# Crystals that contain tin: calculated shear modulus, transverse speed of sound and density

Using VASP 6.6.1 with PBEsol, we calculated the shear modulus, transverse speed of sound and density of 9 crystals that contain tin, and the results are collected in the table.

| crystal | shear modulus (GPa) | transverse speed of sound (km/s) | density (g/cm³) |
|---|---|---|---|
| CuAuSn2 (P-3m1) | 32.0 | 1.773 | 10.1 |
| SrSn3Te4 (Pm-3m) | 23.7 | 1.971 | 6.1 |
| HfSnS4 (P2_1) | 29.7 | 2.312 | 5.6 |
| OsSnSe (Pmn2_1) | 89.1 | 2.836 | 11.1 |
| FeRu2Sn (Heusler) | 95.6 | 2.980 | 10.8 |
| Si3Ge2Sn (P3m1) | 47.9 | 3.385 | 4.2 |
| Ca12SiSn3O4 (Im-3m) | 49.8 | 3.721 | 3.6 |
| Si3SnC4 (P-43m) | 147.7 | 5.726 | 4.5 |
| Si4SnC5 (R3m) | 150.7 | 5.961 | 4.2 |

Among all entries, Si4SnC5 shows the highest transverse speed of sound (5.961 km/s) and CuAuSn2 the lowest (1.773 km/s). Sorting by shear modulus shows a tendency: the higher the shear modulus, the higher the transverse speed of sound, with some departures.

For OsSnSe (shear modulus 89.1 GPa, transverse speed of sound 2.836 km/s) and Si3Ge2Sn (shear modulus 47.9 GPa, transverse speed of sound 3.385 km/s), the tendency fails: the higher shear modulus belongs to OsSnSe, yet its transverse speed of sound is lower. Averaged over the 4 crystals that contain silicon, the transverse speed of sound is 4.698 km/s. For the rest, it is 2.374 km/s.